Computed density and volume per atom of selected crystals that contain carbon

The table below lists the density and volume per atom of 8 crystals that contain carbon, calculated with RPBE+D3(BJ) in VASP. The mean atomic mass is taken from the formula of each crystal, not from the calculations.

```
crystal    structure  density (g/cm³)  mean atomic mass (u)  volume per atom (Å³)
SiC           P6_3mc              3.5                  20.0                  9.59
SiC      zinc blende              3.5                  20.0                  9.59
SiC         wurtzite              3.5                  20.0                  9.59
TiC        rock salt              5.6                  29.9                  8.87
HfC        rock salt             14.1                  95.3                 11.24
WC         rock salt             17.1                  97.9                  9.53
WC              Cmmm             16.1                  97.9                 10.09
WC           WC type             16.9                  97.9                  9.61
```

The density and the mean atomic mass tend to rise together: a higher density usually comes with a higher mean atomic mass. Among the 3 crystals that contain tungsten, the density averages 16.7 g/cm³, while the others average 6.0 g/cm³.